Here are 10 point defects in crystals that contain sulfur. For each one we give the maximum atomic spin moment and maximum atomic orbital moment, calculated with PBEsol+SOC in VASP. The structures used here come from an earlier relaxation with r2SCAN.

| crystal | crystal structure | defect | max. spin moment of an atom (μB) | max. orbital moment of an atom (μB) |
|---|---|---|---|---|
| ZrP2S6 | P4_2/m | Pb-doped, cell of 36 atoms | 0.254 | 0.00 |
| NbTl3S4 | I-43m | 8.33% Hg | 0.271 | 0.00 |
| Mg2AlAgS4 | I-42m | Cu-doped, cell of 40 atoms | 0.290 | 0.07 |
| BeS | zinc blende | Si-doped, cell of 54 atoms | 0.398 | 0.00 |
| AlAgS2 | I-42d | Ti-doped, cell of 32 atoms | 0.803 | 0.03 |
| Cu2ZnSnS4 | I-4 | Ni-doped, cell of 40 atoms | 0.969 | 0.09 |
| CuCSN | R3m | 25% Co | 1.615 | 0.17 |
| CdS | zinc blende | Fe-doped, cell of 32 atoms | 3.306 | 0.10 |
| ZnS | zinc blende | Cr-doped, cell of 32 atoms | 3.449 | 0.11 |
| Cu2AgPS4 | I-42m | Mn-doped, cell of 32 atoms | 3.547 | 0.03 |

Crystals with a larger maximum atomic spin moment tend to have a larger maximum atomic orbital moment as well. Mn-doped Cu2AgPS4 and CuCSN with 25% Co break the pattern. Mn-doped Cu2AgPS4 has the larger maximum atomic spin moment, at 3.547 μB against 1.615 μB. Its maximum atomic orbital moment, 0.03 μB, is smaller than the 0.17 μB of CuCSN with 25% Co. Mn-doped Cu2AgPS4 has the largest maximum atomic spin moment in the table, at 3.547 μB. Pb-doped ZrP2S6 has the smallest maximum atomic spin moment, at 0.254 μB.